# Crystals that contain carbon: calculated Young's modulus and elastic constant C12

The table lists the Young's modulus and elastic constant C12 of 9 crystals that contain carbon, calculated with PET-OMat-S in UPET.

| crystal | Young's modulus (GPa) | C12 (GPa) |
|---|---|---|
| HfSiC2 (P-4m2) | 78.24 | 59 |
| In5C3N (P6_3mc) | 125.24 | 77 |
| Ga3InC3 (P-6m2) | 127.23 | 90 |
| Sc2CN (R-3m) | 206.09 | 152 |
| Hf2Ti4C5 (R-3m) | 239.77 | 165 |
| Si2Ge2PbC5 (R3m) | 309.34 | 68 |
| Ta3Mo3Si2C4 (P3m1) | 330.78 | 154 |
| Ta5C6 (P6_3/mcm) | 363.34 | 128 |
| TaWMo2CN3 (P3m1) | 523.76 | 212 |

The highest elastic constant C12 here belongs to TaWMo2CN3 (212 GPa), and the lowest to HfSiC2 (59 GPa). The Young's modulus and the elastic constant C12 tend to go up and down together across the table. Hf2Ti4C5 does not follow this pattern: its elastic constant C12 is higher than that of Ta5C6 (165 GPa against 128 GPa), yet its Young's modulus is lower (239.77 GPa against 363.34 GPa). Crystals that contain tantalum, of which there are 3, have a mean elastic constant C12 of 165 GPa. The rest average 102 GPa.